## Hydrogen interstitials in crystals that contain nitrogen: calculated defect formation energy and maximum gap near the Fermi level

Using the unnamed code, we computed the defect formation energy and maximum gap near the Fermi level of 15 hydrogen interstitials in crystals that contain nitrogen at the r2SCAN level. The results are listed in the table.

| crystal | crystal structure | defect | defect formation energy (eV) | max. gap near the Fermi level (eV) |
|---|---|---|---|---|
| Sr6AlGaN6 | P-6 | H interstitial, cell of 29 atoms | 0.06 | 0.7 |
| Y2Sc2InN5 | C2/m | H interstitial, cell of 31 atoms | 1.00 | 1.2 |
| AlGa3P2N2 | Cm | H interstitial, cell of 33 atoms | 1.04 | 0.7 |
| YSc2Ga2N5 | R-3m | H interstitial, cell of 31 atoms | 1.24 | 1.4 |
| GaInN2 | P3m1 | H interstitial, cell of 37 atoms | 1.29 | 0.6 |
| YScInN3 | P3m1 | H interstitial, cell of 25 atoms | 1.40 | 1.3 |
| ScGaN2 | P-4m2 | H interstitial, cell of 33 atoms | 1.65 | 2.3 |
| Al2In5P5N2 | Imm2 | H interstitial, cell of 29 atoms | 1.68 | 0.4 |
| SiGe3Sn2N8 | R3m | H interstitial, cell of 29 atoms | 1.70 | 1.9 |
| Sc4Al3InN8 | C2/m | H interstitial, cell of 49 atoms | 1.78 | 1.4 |
| Sc2AlIn2N5 | R3m | H interstitial, cell of 41 atoms | 2.29 | 2.2 |
| Si2N2O | Cmc2_1 | H interstitial, cell of 41 atoms | 2.44 | 3.7 |
| AlN | wurtzite | H interstitial, cell of 49 atoms | 2.98 | 2.4 |
| GaN | zinc blende | H interstitial, cell of 33 atoms | 3.18 | 2.1 |
| AlBN2 | Pmc2_1 | H interstitial, cell of 65 atoms | 3.35 | 2.7 |

Of all entries, the maximum gap near the Fermi level is largest for the H interstitial in Si2N2O, at 3.7 eV, and smallest for the H interstitial in Al2In5P5N2, at 0.4 eV. A larger maximum gap near the Fermi level is, for most of the crystals, accompanied by a higher defect formation energy. For the H interstitial in Y2Sc2InN5 and the H interstitial in Al2In5P5N2 the trend is reversed: the H interstitial in Y2Sc2InN5 has the larger maximum gap near the Fermi level of the two (1.2 eV against 0.4 eV), while its defect formation energy is lower (1.00 eV against 1.68 eV). Defect energies are reported for neutral defects, taking the pure elements as the source and sink of exchanged atoms.